**Calculated band gaps of crystals of four elements**

The following table gives calculated values for the band gaps of 6 crystals of four elements. The calculations were carried out in GPAW 26.7.0 with HSE06@PBE. The crystal structures used here had previously been relaxed with rev-vdW-DF2. We should point out that the mean atomic mass is simply obtained from the formula and was not calculated.

```
crystal	structure	mean atomic mass (u)	band gap (eV)
CdSnTeSe	Pmn2_1	109.42	0.5
GaGe2BiS5	P3m1	64.92	0.7
CdBi2Sb2Te7	P3m1	138.92	0.4
SiSnTe2F2	Pmn2_1	73.33	1.0
YAlB2N4	P3m1	24.19	1.4
Sn2Pb2Te3Se	Pm	139.20	0.7
```

Of the crystals in the table, YAlB2N4 has the largest band gap, 1.4 eV, and CdBi2Sb2Te7 has the smallest, 0.4 eV. When we compare mean atomic mass and band gap, we find that they tend to move in opposite directions: a higher mean atomic mass mostly goes with a smaller band gap. The tendency does not hold for every pair. Compare Sn2Pb2Te3Se and CdSnTeSe: Sn2Pb2Te3Se has the higher mean atomic mass (139.20 u against 109.42 u), while its band gap is larger (0.7 eV against 0.5 eV).

It should be kept in mind that such calculations cannot show whether every one of these crystals can be made, and some of them exist only on paper.